Calculated lattice parameter a, lattice parameter b and band gap for crystals of space group P1 that contain oxygen

Here are 6 crystals of space group P1 that contain oxygen, each with its lattice parameter a, lattice parameter b and band gap as calculated by WC. The calculations were run in SIESTA 5.4.2.

| crystal | a (Å) | b (Å) | band gap (eV) |
|---|---|---|---|
| Zr3HfO8 | 5.05 | 5.0706 | 3.8 |
| Li3AlGa2SO5 | 5.16 | 5.2197 | 2.9 |
| ScInSiGeO7 | 4.83 | 5.4604 | 3.2 |
| Li3AlGa2S3O3 | 5.39 | 5.8230 | 2.3 |
| MgHgSi2S5O | 5.82 | 5.8685 | 0.7 |
| KNaGa2O4 | 6.10 | 7.3582 | 2.9 |

The lattice parameter b and the lattice parameter a are broadly linked, in that crystals with a larger lattice parameter b mostly show a larger lattice parameter a. The tendency does not hold everywhere. Compared with Zr3HfO8, ScInSiGeO7 has a larger lattice parameter b (5.4604 Å against 5.0706 Å) but a smaller lattice parameter a (4.83 Å against 5.05 Å).